## Crystals of space group I-42d: calculated elastic constant C12 and lattice parameter a

The following table gives the elastic constant C12 and lattice parameter a for 10 crystals of space group I-42d. These values come from PBEsol calculations carried out in GPAW.

```
crystal  C12 (GPa)  a (Å)
GaAgTe2      42.55  6.262
MgCdSe2      44.14  5.993
GaCuTe2      45.90  5.988
CdGeAs2      48.64  5.940
Hg2SeS       50.28  6.024
ZnGeAs2      50.90  5.661
MgCdS2       53.27  5.721
GaCuSe2      59.18  5.590
AgGaS2       66.49  5.667
GaCuS2       73.31  5.310
```

Where the lattice parameter a is larger, the elastic constant C12 is usually lower. Compared with GaCuTe2, Hg2SeS has a larger lattice parameter a (6.024 Å against 5.988 Å) but a higher elastic constant C12 (50.28 GPa against 45.90 GPa), contrary to the trend. In the series GaCuS2 73.31 GPa, GaCuSe2 59.18 GPa, GaCuTe2 45.90 GPa, the elastic constant C12 falls at each step down the group.